### Films with (11-20) faces: electron affinity and surface energy

The table below gives the electron affinity and surface energy of 8 films with (11-20) faces, calculated with r2SCAN in the unnamed plane-wave code.

| crystal | crystal structure | film | electron affinity (eV) | surface energy (J/m²) |
|---|---|---|---|---|
| Si2GeC(11-20) | P3m1 | 8.7 Å | 4.423 | 0.4 |
| AlGa2AsP2(11-20) | P3m1 | 5.9 Å | 4.939 | 0.9 |
| LiCuS(11-20) | P6_3/mmc | 7.8 Å | 2.983 | 0.5 |
| Cs2O(11-20) | R-3m | 6.2 Å | 1.192 | 0.2 |
| GaInSbAs(11-20) | R3m | 6.6 Å | 4.623 | 0.4 |
| Sr2Au2AsP(11-20) | P-6m2 | 6.6 Å | 3.881 | 0.9 |
| In2O3(11-20) | R-3c | 11.0 Å | 5.787 | 1.5 |
| Ga2SbAs(11-20) | P3m1 | 4.2 Å | 3.741 | 0.4 |

You will see that electron affinity and surface energy tend to rise together: where the electron affinity is larger, the surface energy is mostly higher as well. Si2GeC(11-20) and LiCuS(11-20) run against this: Si2GeC(11-20) has the larger electron affinity (4.423 eV against 2.983 eV), yet its surface energy is lower (0.4 J/m² against 0.5 J/m²). Here is a further case. Compare GaInSbAs(11-20), whose electron affinity is 4.623 eV, with Sr2Au2AsP(11-20), whose electron affinity is 3.881 eV. Although GaInSbAs(11-20) has the larger electron affinity, its surface energy of 0.4 J/m² is lower than the 0.9 J/m² found for Sr2Au2AsP(11-20). The largest electron affinity in the table belongs to In2O3(11-20), at 5.787 eV, and the smallest to Cs2O(11-20), at 1.192 eV.